### Surface energy, electron affinity and band gap of films with (001) faces that contain oxygen

The table contains 13 films with (001) faces that contain oxygen. For each crystal it shows the surface energy, electron affinity and band gap, calculated with PBE in VASP 6.6.1.

| crystal | crystal structure | film | surface energy (J/m²) | electron affinity (eV) | band gap (eV) |
|---|---|---|---|---|---|
| SiO2(001) | P4_2/mnm | 5.4 Å | 0.70 | 3.8 | 4.1 |
| LaNbO4(001) | I4_1/a | 8.8 Å | 0.62 | 3.0 | 3.9 |
| Li2HIO(001) | Pnma | 13.2 Å | 0.19 | 2.0 | 3.8 |
| SrMoO4(001) | I4_1/a | 9.1 Å | 0.38 | 3.5 | 3.7 |
| ScTaO4(001) | P2/c | 5.1 Å | 1.13 | 3.9 | 3.0 |
| ZrHfO4(001) | P2_1 | 10.6 Å | 1.99 | 1.6 | 2.9 |
| ZnP2O6(001) | C2/c | 4.7 Å | 0.78 | 5.6 | 2.7 |
| MgSiO3(001) | C2/c | 7.4 Å | 1.38 | 3.3 | 2.6 |
| LuNbO4(001) | P2_1 | 16.0 Å | 1.70 | 1.3 | 2.5 |
| ScGaO3(001) | C2/m | 17.6 Å | 1.39 | 4.0 | 2.5 |
| HfTiO4(001) | P2/c | 10.3 Å | 1.06 | 3.8 | 2.2 |
| Ba2SnO4(001) | I4/mmm | 6.7 Å | 0.46 | 1.4 | 2.1 |
| CeO2(001) | I4_1/amd | 5.9 Å | 0.72 | 3.5 | 1.3 |

Of all crystals in the table, ZnP2O6(001) has the largest electron affinity and LuNbO4(001) the smallest. There is no clear trend linking the band gap to the electron affinity in this set of crystals.